**Crystals that contain germanium compared by volume per atom and density**

Below are 10 crystals that contain germanium with their volume per atom and density, all calculated with PET-OMAD-S using UPET 0.3.1.

| crystal | volume per atom (Å³) | density (g/cm³) |
|---|---|---|
| Si3GeC4 (R3m) | 11.30 | 3.76 |
| Si4GeC5 (P3m1) | 10.65 | 3.82 |
| Si2GeSb4 (P2_1/m) | 31.34 | 4.66 |
| SiGe5Sn2 (R3m) | 25.21 | 5.18 |
| Si3Ge3PbC (P3m1) | 20.46 | 5.29 |
| Ge9Sn (R3m) | 23.95 | 5.35 |
| MgGe2SnN4 (Cm) | 13.32 | 5.37 |
| Zr4Ag4Si3Ge5 (I4mm) | 17.16 | 7.52 |
| Pd2SiGe (P2_1) | 14.76 | 8.82 |
| PtGe2 (P6/mmm) | 16.66 | 11.31 |

The volume per atom ranges from 10.65 Å³ for Si4GeC5 to 31.34 Å³ for Si2GeSb4. Sorting by volume per atom does not sort the crystals by density in any clear way. Density is the mean atomic mass divided by the volume per atom. With the mass in u and the volume in Å³, multiplying by 1.6605 gives g/cm³. For the 3 crystals that contain carbon, the mean volume per atom is 14.14 Å³. For the rest it is 20.34 Å³.